## Table of band gap and ionisation energy for films that contain silicon

For 11 films that contain silicon, I calculated the band gap and ionisation energy with HSE06@PBE in GPAW. The results are in the table below. For the structures themselves, I relied on an earlier relaxation with r2SCAN.

| crystal | crystal structure | film | band gap (eV) | ionisation energy (eV) |
|---|---|---|---|---|
| Rb2SiF6(110) | Fm-3m | 11.9 Å | 8.71 | 9.9 |
| Li2SiO3(110) | Cmc2_1 | 9.2 Å | 6.16 | 8.2 |
| ZnSiAsP(010) | Cc | 11.6 Å | 1.44 | 5.8 |
| SiO2(110) | rutile | 8.9 Å | 5.68 | 9.1 |
| MgSiO3(001) | C2/c | 4.9 Å | 5.11 | 7.1 |
| SiGe3(11-20) | R3m | 4.0 Å, H-capped | 2.78 | 5.3 |
| K2SiF6(110) | Fm-3m | 11.4 Å | 8.99 | 10.1 |
| MgSiN2(010) | Pna2_1 | 6.5 Å | 3.97 | 6.3 |
| SnSiO4(010) | Cmmm | 6.4 Å | 3.48 | 8.8 |
| Ge2SiN4(010) | P2_1/m | 4.5 Å | 1.73 | 6.8 |
| Mg2Si(111) | antifluorite | 7.3 Å | 1.20 | 3.7 |

The band gap is largest for K2SiF6(110) and smallest for Mg2Si(111), at 8.99 eV and 1.20 eV. There is a general tendency for the ionisation energy to be higher where the band gap is larger. This does not hold for MgSiO3(001) and SnSiO4(010). The band gap of MgSiO3(001) is larger, at 5.11 eV against 3.48 eV, but its ionisation energy is lower, at 7.1 eV against 8.8 eV.